I've put the band gap, density and shear modulus of 8 crystals that contain selenium into the table below. The figures come from r2SCAN calculations run in GPAW 26.7.0.

| crystal | structure | band gap (eV) | density (g/cm³) | shear modulus (GPa) |
|---|---|---|---|---|
| SnSe | rock salt | 0.000 | 6.04 | 32.31 |
| Cd2TeSe | Pmn2_1 | 0.843 | 5.64 | 15.11 |
| Ga4Ge2SeS | I-4 | 0.990 | 4.83 | 36.86 |
| Cd4TeSeS2 | P3m1 | 0.408 | 5.26 | 15.33 |
| CaMgSe2 | P4/mmm | 1.981 | 3.91 | 39.01 |
| ZnCd2Se3 | I-4m2 | 1.181 | 5.48 | 19.04 |
| HgSe | zinc blende | 0.000 | 7.79 | 13.40 |
| BeSe | rock salt | 0.294 | 4.91 | 69.82 |

The shear modulus is highest for BeSe, at 69.82 GPa, and lowest for HgSe, at 13.40 GPa. The table suggests that the density tends to be lower in crystals whose shear modulus is higher, at least as a rule. SnSe has a higher shear modulus than Cd4TeSeS2 (32.31 GPa against 15.33 GPa), but its density, 6.04 g/cm³, is higher than that of Cd4TeSeS2, 5.26 g/cm³.